# Phosphorus vacancies: maximum shift of a host atom and outward shift of the neighbours

Calculations with PBEsol in VASP 6.6.1 gave maximum shift of a host atom and outward shift of the neighbours for 17 phosphorus vacancies, as tabulated below.

```
crystal,crystal structure,defect,max. shift of a host atom (Å),mean outward shift of neighbours (Å)
Al6AsP5,P3m1,"P vacancy (site 2 of 5), cell of 35 atoms",0.53,-0.25
Al3Ga3AsP5,P3m1,"P vacancy (site 3 of 5), cell of 35 atoms",0.32,-0.22
Ga4InP5,R3m,"P vacancy (site 3 of 5), cell of 29 atoms",0.35,-0.21
AlGa4In2P7,Imm2,"P vacancy (site 4 of 7), cell of 27 atoms",0.95,-0.21
Al5As4P,R3m,"P vacancy, cell of 39 atoms",0.55,-0.18
SrSnP,P4/nmm,"P vacancy, cell of 23 atoms",0.26,-0.17
Ga5InP6,Pmm2,"P vacancy (site 1 of 4), cell of 23 atoms",0.34,-0.16
AlGaPN,P3m1,"P vacancy, cell of 35 atoms",0.30,-0.14
AlInP2,R3m,"P vacancy (next to 3 Al and 1 In), cell of 27 atoms",0.89,-0.13
LiFeP,P4/nmm,"P vacancy, cell of 23 atoms",0.13,-0.13
Ta2Nb4AsP5,Cm,"P vacancy (site 2 of 5), cell of 35 atoms",0.05,0.01
Rh2P,antifluorite,"P vacancy, cell of 23 atoms",0.12,0.01
TaNb5AsP5,Cm,"P vacancy (site 1 of 5), cell of 35 atoms",0.05,0.01
Li8P2BrCl,P2/m,"P vacancy (site 2 of 2), cell of 23 atoms",0.19,0.03
Na3P,P6_3/mmc,"P vacancy, cell of 23 atoms",0.35,0.08
SnP3,R-3m,"P vacancy, cell of 31 atoms",1.04,0.14
GaBP2,R3m,"P vacancy (next to 3 B and 1 Ga), cell of 27 atoms",0.66,0.16
```

Averaged over the 4 crystals that contain indium, maximum shift of a host atom is 0.63 Å. Over the other crystals it is 0.35 Å. Knowing outward shift of the neighbours gives no clear indication of maximum shift of a host atom for these crystals.